Here are 12 crystals of space group Pmm2 that contain sulfur. For each one we give the mean nearest-neighbour distance and formation energy, calculated with r2SCAN+rVV10 in VASP 6.6.1. A calculated crystal is not always a real one. Calculations of this kind do not show whether all of these can be made, and some exist only on paper.

| crystal | mean nearest-neighbour distance (Å) | formation energy (eV/atom) |
|---|---|---|
| TaReSn2S8 | 2.462 | −0.504 |
| TaWSn2S8 | 2.471 | −0.547 |
| TaMoSn2S8 | 2.475 | −0.571 |
| W2Se3S | 2.486 | −0.691 |
| ReW2MoS8 | 2.396 | −0.855 |
| TiMo3Se4S4 | 2.468 | −0.941 |
| NbReWMoS8 | 2.403 | −0.948 |
| Nb2ReMoS8 | 2.425 | −1.017 |
| WMo3S8 | 2.404 | −1.039 |
| NbW3S8 | 2.415 | −1.045 |
| Cr2SI2O | 2.367 | −1.137 |
| Cr2SBr2O | 2.284 | −1.340 |

Compare the mean nearest-neighbour distance with the formation energy. On the whole, a larger mean nearest-neighbour distance comes with a higher formation energy. Compare W2Se3S with TaReSn2S8. The mean nearest-neighbour distance is 2.486 Å for W2Se3S and 2.462 Å for TaReSn2S8. By the tendency, you would expect the opposite of what we find: the formation energy of W2Se3S is lower, −0.691 eV/atom against −0.504 eV/atom. The mean nearest-neighbour distance spans a range from 2.284 Å for Cr2SBr2O to 2.486 Å for W2Se3S.